The band gap, ionisation energy and electron affinity shown below for 7 films with (100) faces were calculated with HSE06+D3(BJ), with every run done in the unnamed code. The crystal structures used here had been relaxed beforehand with PBEsol.

| crystal | crystal structure | film | band gap (eV) | ionisation energy (eV) | electron affinity (eV) |
|---|---|---|---|---|---|
| Li2VAlO4(100) | Pmmn | 10.1 Å | 3.0 | 4.38 | 1.4 |
| Sc5AlN6(100) | C2/m | 19.9 Å | 1.0 | 3.85 | 2.8 |
| ZrTiO4(100) | Pmn2_1 | 5.8 Å | 5.8 | 8.63 | 2.8 |
| Sc4InN5(100) | C2/m | 18.4 Å | 0.5 | 3.63 | 3.2 |
| Zr4P4C(100) | I4/mmm | 4.6 Å | 1.1 | 4.57 | 3.4 |
| BiVO4(100) | P4/nbm | 11.2 Å | 2.8 | 7.79 | 5.0 |
| TiCdCu2S4(100) | I-42m | 13.6 Å | 1.3 | 6.94 | 5.7 |

Sc4InN5(100) and ZrTiO4(100) mark the lower and upper limits of the band gap, with 0.5 eV and 5.8 eV respectively. There is a general trend for the band gap and the ionisation energy to rise together, although it does not hold for every crystal.

Li2VAlO4(100) goes against the trend when set beside TiCdCu2S4(100). Its band gap is larger, 3.0 eV against 1.3 eV, while its ionisation energy is lower, 4.38 eV against 6.94 eV. If we split the table into crystals that contain oxygen and those that do not, the 3 in the first group have a mean band gap of 3.9 eV and the rest a mean of 1.0 eV.